## Density and volume per atom for a set of crystals of space group Cmcm

The table lists the density and volume per atom of 14 crystals of space group Cmcm, calculated with PET-OMat-S in UPET. Only the mean atomic mass is taken from the formula. The calculations do not supply it.

```
crystal     density (g/cm³)  volume per atom (Å³)  mean atomic mass (u)
Hf3AlN                11.40                16.794                 115.3
CuAgAu2Sn2            11.16                19.900                 133.8
CoRu                  10.97                12.113                  80.0
LaPd                   7.88                25.860                 122.7
ZrPbH3                 7.67                13.050                  60.3
CrB                    6.26                 8.332                  31.4
TaFeO4                 6.18                13.467                  50.1
CsYHgSe3               5.55                32.859                 109.9
CdSeO4                 4.62                15.290                  42.6
CaAg                   4.49                27.376                  74.0
KFe2Se3                4.25                25.253                  64.6
MnHO2                  3.95                 9.247                  22.0
MgSO4                  2.89                11.527                  20.1
NaLiCrO4               2.66                13.014                  20.8
```

As a tendency, the mean atomic mass is higher where the volume per atom is larger. CdSeO4 and CoRu go against it. Although the volume per atom of CdSeO4 (15.290 Å³) is larger than that of CoRu (12.113 Å³), its mean atomic mass (42.6 u) is lower than the 80.0 u of CoRu.

Another exception follows from CsYHgSe3 and CuAgAu2Sn2. Although CsYHgSe3 has a larger volume per atom (32.859 Å³, against 19.900 Å³ for CuAgAu2Sn2), its mean atomic mass is lower: 109.9 u against 133.8 u. The 3 crystals that contain selenium have a mean volume per atom of 24.467 Å³, the others one of 15.516 Å³. At 32.859 Å³, the volume per atom of CsYHgSe3 is the largest. At 8.332 Å³, that of CrB is the smallest.